**Crystals of space group R-3m that contain sulfur: calculated lattice parameter c, volume per atom and band gap**

In the following table you will find 7 crystals of space group R-3m that contain sulfur together with their lattice parameter c, volume per atom and band gap. All of these numbers were calculated with RPBE in SIESTA. I expect the band gaps from RPBE to be smaller than measured ones, as they usually are. Measured volumes are usually a little smaller than those from RPBE, so the densities here are likely slightly too low.

| crystal | c (Å) | volume per atom (Å³) | band gap (eV) |
|---|---|---|---|
| ZrSn3S8 | 18.4038 | 25.463 | 0.659 |
| Ni3SnPbS2 | 14.4781 | 18.614 | 0.000 |
| Ni3Sn2S2 | 13.4688 | 17.582 | 0.000 |
| Ni3Pb2S2 | 14.1744 | 19.379 | 0.000 |
| Pb2SeS | 21.4835 | 29.882 | 0.728 |
| Mg2AlIn3S8 | 18.7364 | 23.002 | 1.720 |
| Mg2Al3InS8 | 18.5223 | 20.818 | 1.846 |

A larger band gap usually goes with a larger lattice parameter c here. Compare Mg2Al3InS8 with Pb2SeS. Although Mg2Al3InS8 has the larger band gap, 1.846 eV against 0.728 eV, its lattice parameter c of 18.5223 Å is smaller than that of Pb2SeS, 21.4835 Å.